Calculations with PBE in VASP supply the net spin moment per atom and degree of spin polarisation near the Fermi level of 12 crystals of two elements, and the table collects the results. Before these calculations, the crystal structures had been relaxed with a different method, namely PBEsol. While the other values are calculated, the mean atomic mass simply follows from the chemical formula of each crystal.

```
crystal,structure,net moment per atom (μB),degree of spin polarisation (%),mean atomic mass (u)
NiAg,I4_1/amd,0.110,54,83.3
Co3Mo,Cu3Au type,0.178,9,68.2
Co3Ge2,P-6m2,0.390,27,64.4
Ni3Pt,Pmmm,0.556,69,92.8
ZrFe2,cubic Laves,0.984,18,67.6
Co2Cu,I4/mcm,1.110,71,60.5
FeNi3,Cu3Au type,1.165,60,58.0
MnCo7,P4/mmm,1.389,27,58.4
FeNi,C2/m,1.579,60,57.3
Fe3Ni2,R-3m,1.827,66,57.0
Fe4Ni,C2/m,2.103,24,56.4
FeCo,Imma,2.164,58,57.4
```

Co2Cu stands out with a degree of spin polarisation near the Fermi level of 71 %, the highest in the table, while the degree of spin polarisation near the Fermi level of Co3Mo, at 9 %, is the lowest. For this set of crystals, the net spin moment per atom and the degree of spin polarisation near the Fermi level vary largely independently of one another. Among the crystals in the table, 6 contain nickel. Their mean degree of spin polarisation near the Fermi level is 56 %, whereas the mean for the others is 35 %.